Table of maximum shift of a host atom and density of states near the Fermi level for point defects in crystals that contain indium

This entry collects the maximum shift of a host atom and density of states near the Fermi level of 14 point defects in crystals that contain indium. The values are results of PBEsol calculations performed with VASP 6.6.1.

```
crystal      crystal structure                                                                defect  max. shift of a host atom (Å)  DOS within 0.4 eV of the Fermi level (states/eV per atom)
ScInPt                   P-62m                                          In vacancy, cell of 26 atoms                           0.38                                                        0.6
In                        R-3m                                          In vacancy, cell of 26 atoms                           0.16                                                        0.4
In3Ni2                   P-3m1                                          Ni vacancy, cell of 29 atoms                           0.09                                                        0.4
In3AsP2                  P-3m1                                      P interstitial, cell of 25 atoms                           0.64                                                        0.3
ScTaInC                  P-6m2                                      O interstitial, cell of 33 atoms                           0.41                                                        0.3
YSc3AlInAs6               Pmm2                            As vacancy (site 5 of 6), cell of 23 atoms                           0.32                                                        0.3
InPt5P                  P4/mmm                                      O interstitial, cell of 29 atoms                           0.54                                                        0.3
GaInSbN                    R3m                                   In-on-Ga antisite, cell of 28 atoms                           0.18                                                        0.2
Al3InC3                  P-6m2                            Al vacancy (4-fold site), cell of 27 atoms                           1.12                                                        0.2
AlInSbN                    R3m                                          Sb vacancy, cell of 27 atoms                           0.56                                                        0.2
MnInO3                P6_3/mmc                             O vacancy (4-fold site), cell of 29 atoms                           0.09                                                        0.2
LiInO                   P4/mmm  O vacancy, −1.5% biaxial strain in the (001) plane, cell of 23 atoms                           0.19                                                        0.2
Ga2InSb2As                P3m1                    As-on-Sb antisite (next to 4 Ga), cell of 24 atoms                           0.12                                                        0.1
In2SbP                    P3m1                                    P-on-Sb antisite, cell of 36 atoms                           0.21                                                        0.1
```

The mean maximum shift of a host atom is 0.67 Å for the 3 crystals that contain aluminium, as against 0.27 Å for the rest of the table. The values of the density of states near the Fermi level and those of the maximum shift of a host atom vary independently of one another, as far as this table shows.